In a series of GPAW calculations with SCAN, the minimum direct gaps were determined for 12 crystals that contain oxygen, and the table summarizes the outcome. All calculations start from crystal structures that had been relaxed beforehand with r2SCAN. The mean atomic mass listed for each crystal follows from its formula alone and does not come from the calculations.

```
crystal            mean atomic mass (u)  minimum direct gap (eV)
CaCO3 (R-3c)                         20                    5.877
HfSi3O8 (Fmm2)                       33                    5.423
ZrSi3O8 (Fmm2)                       25                    5.391
LaYAl2O6 (P4/mmm)                    38                    4.058
TiO2 (P6_222)                        27                    4.041
BaZr2SnO6 (I-42m)                    53                    3.020
Mg2ZnO3 (P-6m2)                      27                    2.927
TaClO2 (P4/mmm)                      62                    2.559
Ta3VO10 (Amm2)                       54                    2.361
La2TaAlO7 (Cmmm)                     54                    1.192
TiWO5 (I4mm)                         45                    1.124
Zn3CdO4 (P-4m2)                      47                    0.580
```

At the upper end of the minimum direct gap values stands CaCO3 with 5.877 eV, and at the lower end stands Zn3CdO4 with 0.580 eV. As a rule, though not without exceptions, the crystals with a higher mean atomic mass are those with a smaller minimum direct gap.

An exception to the trend appears when TaClO2 is compared with Zn3CdO4. The mean atomic mass of TaClO2, 62 u, is higher than that of Zn3CdO4, 47 u, and still its minimum direct gap is larger, 2.559 eV against 0.580 eV. Averaged over the 3 crystals that contain tantalum, the minimum direct gap comes to 2.037 eV, compared with 3.605 eV for the others.